The table below lists the energy above the bulk and density of states near the Fermi level of 12 sheets that contain sulfur, all calculated with r2SCAN+rVV10 in VASP.

```
crystal           form  energy above the bulk (J/m²)  DOS within 0.2 eV of the Fermi level (states/eV per atom)
ReSnS4    single layer                          0.87                                                       0.39
TiSnSeS3      2 layers                          0.30                                                       0.11
ReWTeS3       2 layers                          0.39                                                       0.42
NbS2          2 layers                          0.38                                                       0.92
TaW3S8        2 layers                          0.41                                                       0.26
ReTeS     single layer                          0.48                                                       0.86
TaWS4         2 layers                          0.40                                                       0.17
TaS2      single layer                          0.37                                                       0.49
CoPS3     single layer                          0.32                                                       0.46
NbWS4         2 layers                          0.40                                                       0.39
ReMoS4        2 layers                          0.42                                                       0.51
VSn2Se5S      2 layers                          0.31                                                       0.28
```

NbS2 has the highest density of states near the Fermi level here, 0.92 states/eV per atom, while TiSnSeS3 has the lowest density of states near the Fermi level, 0.11 states/eV per atom. In this table the energy above the bulk and the density of states near the Fermi level are not related in any clear way. If we split the table, the 3 crystals that contain tin come to a mean density of states near the Fermi level of 0.26 states/eV per atom, compared with 0.50 states/eV per atom for the others.